Below are the longitudinal speed of sound, shear modulus and formation energy of 6 crystals of four elements. They were calculated with UPET, using PET-OMAD-S.

```
crystal,longitudinal speed of sound (km/s),shear modulus (GPa),formation energy (eV/atom)
Al2Ga3InSb6 (P31m),3.97,24.7,-0.105
MgIn4CdSe8 (F-43m),3.56,10.8,-0.611
Li2Al3AgTe6 (P31m),3.35,11.9,-0.460
LiGaInPt (F-43m),3.53,18.5,-0.539
Tl2Bi2Te3Se (Cm),2.54,15.9,-0.308
AlInSbP (Cm),4.43,24.4,-0.167
```

- As a tendency, the shear modulus was higher for crystals with a higher formation energy.
- Li2Al3AgTe6 and LiGaInPt did not follow this tendency. Li2Al3AgTe6 had the higher formation energy of the two (−0.460 eV/atom against −0.539 eV/atom), but its shear modulus of 11.9 GPa was lower than the 18.5 GPa of LiGaInPt.
- At −0.105 eV/atom, Al2Ga3InSb6 showed the highest formation energy of the table. MgIn4CdSe8 showed the lowest formation energy, at −0.611 eV/atom.